Below are the calculated distance to the site's neighbours and change in volume per atom of 18 point defects in crystals that contain zinc. All values were obtained with PBEsol in the unnamed code.

```
crystal      crystal structure                                                               defect  mean distance to neighbours (Å)  change in volume (%)
ZnTe                    P6_422                                           Ga-doped, cell of 24 atoms                            2.775                  1.35
MgZn2Hg2Te5              I-4m2                                           Al-doped, cell of 50 atoms                            2.657                  0.25
Zn2Ge2As3P                  C2                                           Bi-doped, cell of 32 atoms                            2.726                  2.77
Mg2ZnSe2S               Cmc2_1                                           Sb-doped, cell of 48 atoms                            2.728                  1.07
Zn3HgS4                  P-4m2  Bi-doped, +1.2% biaxial strain in the (001) plane, cell of 32 atoms                            2.617                  2.58
Ba3ZnN2O                P4/mmm                                           Ge-doped, cell of 28 atoms                            2.197                  4.63
Mg3Zn2O5                  R-3m                                                                20% F                            2.390                 24.92
ZnS                zinc blende                                                             12.5% Cu                            2.263                 -1.69
Zn3TeSeS                  P3m1                                           Cl-doped, cell of 36 atoms                            2.638                  2.26
Zn3Te2Se                 I-4m2                                           Sb-doped, cell of 30 atoms                            2.558                 -0.10
Mg2ZnO3                  P-3m1                                           Cu-doped, cell of 48 atoms                            2.124                 -0.04
HfZn2              cubic Laves                                            W-doped, cell of 24 atoms                            2.969                 -2.07
ZnAl4Ni                   I422                                           Ga-doped, cell of 24 atoms                            2.566                  0.69
Cu2ZnSnSe4                 I-4                                           Sc-doped, cell of 40 atoms                            2.564                 -0.41
ZnCu2GeTe4                 I-4                      25% Co, +0.8% biaxial strain in the (001) plane                            2.463                 -0.41
ZnCd3SeS3                 Ima2                                           Al-doped, cell of 32 atoms                            2.332                  1.17
Mg2ZnCdO4                 Pmm2                                           Bi-doped, cell of 32 atoms                            2.388                  5.60
ZnGeO3                     R-3                                           Sb-doped, cell of 40 atoms                            2.058                  3.24
```

In these data, the change in volume per atom gives no clear indication of the distance to the site's neighbours. For the 5 crystals that contain oxygen, the mean change in volume per atom is 7.67 %. For the remaining crystals it is 0.57 %. The change in volume per atom ranges from -2.07 % for W-doped HfZn2 to 24.92 % for Mg3Zn2O5 with 20% F.